Calculated minimum direct gaps for crystals of space group P6_3/mmc

Below are minimum direct gaps of 20 crystals of space group P6_3/mmc. None of the values is measured. They were computed in GPAW with PBE. These calculations start from structures relaxed with PBEsol. Mean atomic mass is derived from the formula. It is not an output of the calculations.

```
crystal   minimum direct gap (eV)  mean atomic mass (u)
SiO2                        5.443                 20.03
TiO2                        3.372                 26.62
Mg4Ga2O7                    2.786                 26.82
ScGaO3                      3.054                 32.54
YAlO3                       4.062                 32.78
CuScO2                      2.399                 35.12
YScO3                       3.273                 36.37
NaNbO2                      1.651                 36.97
AlInO3                      2.711                 37.96
ScInO3                      2.444                 41.55
AlInS3                      1.244                 47.60
Zn2In2O5                    0.847                 48.93
SnO2                        1.668                 50.24
LuYO3                       3.221                 62.37
Rb2S                        1.950                 67.67
YAlSe3                      0.146                 70.56
SrIn2P2                     0.392                 75.84
ScInSe3                     0.203                 79.34
InTlS2                      1.230                 95.83
RbBiTe2                     1.349                137.41
```

The trend is negative. A larger minimum direct gap usually comes with a lower mean atomic mass. LuYO3 goes against this trend. Its minimum direct gap is larger than that of NaNbO2, 3.221 eV against 1.651 eV. Yet its mean atomic mass is higher, 62.37 u against 36.97 u. Rb2S and AlInS3 form another exception. Rb2S has the larger minimum direct gap, at 1.950 eV against 1.244 eV. Yet its mean atomic mass is higher, at 67.67 u against 47.60 u. AlInS3 and InTlS2 have nearly the same minimum direct gap: 1.244 eV and 1.230 eV. Their mean atomic masses differ clearly: 47.60 u and 95.83 u.